## Crystals that contain zinc: density and mean nearest-neighbour distance

This table lists density and mean nearest-neighbour distance for 10 crystals that contain zinc, all calculated with rigid-ion Morse in LAMMPS.

| crystal | structure | density (g/cm³) | mean nearest-neighbour distance (Å) |
|---|---|---|---|
| Mg3ZnO4 | Pmmm | 4.5 | 2.1030 |
| MgZn2O3 | P-3m1 | 6.1 | 2.0925 |
| Sc2Zn2O5 | P6_3/mmc | 4.5 | 1.9958 |
| MgZn3O4 | P3m1 | 5.0 | 1.9670 |
| MgZn2O3 | Cc | 4.8 | 1.9661 |
| Zn3CoO4 | Pm | 5.7 | 1.9632 |
| TiZnO3 | R3c | 5.3 | 1.9370 |
| Zn2GeO4 | spinel | 6.3 | 1.8346 |
| ZnGeO3 | Amm2 | 4.4 | 1.7709 |
| Li2ZnSi2O6 | P2 | 2.7 | 1.6936 |

As far as this table goes, density and mean nearest-neighbour distance look unrelated. Mg3ZnO4 has the largest mean nearest-neighbour distance here, 2.1030 Å. At the other end is Li2ZnSi2O6, with 1.6936 Å.